Data for crystals of space group P4/mmm that contain silver: calculated elastic constant C13 and mean nearest-neighbour distance

Listed here are 9 crystals of space group P4/mmm that contain silver with their elastic constant C13 and mean nearest-neighbour distance. These are calculated values, obtained with EAM in LAMMPS, not measurements. The mean atomic mass needs no calculation of this kind, since it is fixed by the formula of each crystal.

<table>
<tr><th>crystal</th><th>C13 (GPa)</th><th>mean atomic mass (u)</th><th>mean nearest-neighbour distance (Å)</th></tr>
<tr><td>Al9CuAg2</td><td>83.05</td><td>43.51</td><td>2.82</td></tr>
<tr><td>AlAg</td><td>80.72</td><td>67.43</td><td>2.86</td></tr>
<tr><td>CoCu6Ag</td><td>105.41</td><td>68.51</td><td>2.56</td></tr>
<tr><td>Cu5Ag</td><td>113.80</td><td>70.93</td><td>2.57</td></tr>
<tr><td>Ta2Al5Ag</td><td>91.41</td><td>75.58</td><td>2.76</td></tr>
<tr><td>Fe6AgPt</td><td>125.24</td><td>79.75</td><td>2.57</td></tr>
<tr><td>FeAg</td><td>114.01</td><td>81.86</td><td>2.76</td></tr>
<tr><td>TiAg3</td><td>89.89</td><td>92.87</td><td>2.89</td></tr>
<tr><td>Cu2AgPt</td><td>110.06</td><td>107.51</td><td>2.62</td></tr>
</table>

Of the crystals listed, Fe6AgPt has the highest elastic constant C13, at 125.24 GPa, and AlAg has the lowest elastic constant C13, at 80.72 GPa. As a rule, crystals with a larger mean nearest-neighbour distance have a lower elastic constant C13, though the tendency is not strict. FeAg and CoCu6Ag show an exception. The mean nearest-neighbour distance is larger for FeAg (2.76 Å, against 2.56 Å for CoCu6Ag), yet the elastic constant C13 of FeAg is higher: 114.01 GPa against 105.41 GPa. Of the crystals listed, 3 contain aluminium. Their mean elastic constant C13 is 85.06 GPa, while that of the others is 109.73 GPa.